The electron affinity and band gap shown here for 9 sheets that contain antimony come from LDA calculations run in GPAW. The crystal structures had been relaxed with PBE+D3(BJ) before these calculations.

<table>
<tr><th>crystal</th><th>form</th><th>electron affinity (eV)</th><th>band gap (eV)</th></tr>
<tr><td>Sb6Te8S</td><td>single layer</td><td>4.33</td><td>0.668</td></tr>
<tr><td>Sb2Se3</td><td>4 layers</td><td>4.33</td><td>0.703</td></tr>
<tr><td>SbAsTe2Se</td><td>single layer</td><td>4.44</td><td>0.679</td></tr>
<tr><td>Bi2Sb2Te5Se</td><td>2 layers</td><td>4.54</td><td>0.399</td></tr>
<tr><td>AgSbBr4</td><td>single layer</td><td>4.91</td><td>1.303</td></tr>
<tr><td>Sb2TeSe2</td><td>3 layers</td><td>5.03</td><td>0.280</td></tr>
<tr><td>BiSbTeSe2</td><td>turned 180°, Se over Sb</td><td>5.04</td><td>0.509</td></tr>
<tr><td>Sb4Se3S3</td><td>3 layers</td><td>5.09</td><td>0.218</td></tr>
<tr><td>Sb2S3</td><td>2 layers</td><td>5.46</td><td>0.392</td></tr>
</table>

The largest band gap in the table belongs to AgSbBr4 (1.303 eV), the smallest to Sb4Se3S3 (0.218 eV). Where the band gap is larger, the electron affinity tends to be smaller. Compared with Sb6Te8S, AgSbBr4 has the larger band gap (1.303 eV against 0.668 eV), yet its electron affinity, at 4.91 eV against 4.33 eV, is larger. For Bi2Sb2Te5Se, band gap is 0.399 eV and electron affinity is 4.54 eV. For Sb2S3, band gap is nearly the same at 0.392 eV, while electron affinity is clearly different at 5.46 eV. Band gap averages 0.465 eV among the 6 crystals that contain selenium and 0.788 eV among the others.